For 13 single layers we calculated the ionisation energy and maximum atomic spin moment with HSE06, using VASP 6.6.1, and the results are collected in the table below. All structures were relaxed with PBEsol before these calculations.

| crystal | ionisation energy (eV) | max. spin moment of an atom (μB) |
|---|---|---|
| CrGaBr6 | 7.705 | 3.06 |
| Na2ReI6 | 7.014 | 2.67 |
| Na2ReI4Br2 | 7.091 | 2.67 |
| CoF2 | 8.430 | 2.77 |
| Na2ReI3Br3 | 7.155 | 2.66 |
| Na2ReBr6 | 7.523 | 2.65 |
| VBr3 | 7.202 | 1.91 |
| CrFeBr6 | 7.532 | 3.99 |
| MnBi2Se4 | 5.881 | 4.47 |
| CrSnTe3 | 5.097 | 3.37 |
| MnBi2S4 | 6.234 | 4.48 |
| CrPS4 | 6.589 | 2.97 |
| MnCdCl4 | 7.827 | 4.56 |

Across this set, knowing the ionisation energy of a crystal says little about its maximum atomic spin moment. A similar ionisation energy, 7.523 eV for Na2ReBr6 and 7.532 eV for CrFeBr6, does not mean a similar maximum atomic spin moment here: the values are 2.65 μB and 3.99 μB.